The table lists the electron–phonon coupling constant, longitudinal speed of sound and electron mean free path at 300 K of 7 crystals of two elements. All values were calculated with PBEsol in the unnamed code.

| crystal | structure | electron–phonon coupling λ | longitudinal speed of sound (km/s) | electron mean free path at 300 K (nm) |
|---|---|---|---|---|
| Al5Co | I4/mcm | 0.3 | 7.1 | 8.1 |
| IrMo7 | Pm-3 | 0.7 | 6.3 | 3.4 |
| Rh2W | Cmcm | 0.4 | 5.9 | 4.8 |
| Cu2Ru | Immm | 0.4 | 5.4 | 5.4 |
| LaAl2 | cubic Laves | 0.6 | 5.3 | 4.1 |
| Nb7V | I4/mmm | 1.4 | 5.1 | 2.0 |
| CuSn | NiAs type | 0.3 | 4.2 | 17.0 |

Compare the longitudinal speed of sound with the electron–phonon coupling constant. No clear pattern appears. Al5Co has the highest longitudinal speed of sound in the table, 7.1 km/s. The lowest longitudinal speed of sound belongs to CuSn, with 4.2 km/s.